## Computed formation energy and band gap in crystals of space group Cm that contain boron

For this exercise I calculated the formation energy and band gap of 13 crystals of space group Cm that contain boron with PBE, running GPAW 26.7.0, and collected the results in the table below. Unlike the other columns, the mean atomic mass needs no calculation beyond the formula.

```
crystal       formation energy (eV/atom)  band gap (eV)  mean atomic mass (u)
B3PN2                             −0.509            0.0                 15.24
InB4P5                            −0.160            0.0                 31.29
Fe3NiB4                           −0.327            0.0                 33.68
FeNiB                             −0.248            0.0                 41.78
FeCoB                             −0.276            0.0                 41.86
Cd4B3SbO10                        −1.646            1.8                 42.43
AlInB6Sb4P4                        0.165            0.0                 51.10
FePdB                             −0.057            0.0                 57.69
AlB6Sb7                            0.364            0.2                 67.44
Ga2BSbAs2                         −0.011            0.0                 70.31
Al2In3BAs6                        −0.141            0.0                 71.56
FePtB                             −0.091            0.0                 87.25
Al2GaIn4BSb8                       0.016            0.0                 97.99
```

The highest formation energy in the table belongs to AlB6Sb7 (0.364 eV/atom), the lowest to Cd4B3SbO10 (−1.646 eV/atom). Crystals with a higher formation energy mostly have a higher mean atomic mass as well. There are exceptions, such as InB4P5 and Cd4B3SbO10: InB4P5 has the higher formation energy (−0.160 eV/atom against −1.646 eV/atom), yet its mean atomic mass is lower (31.29 u against 42.43 u).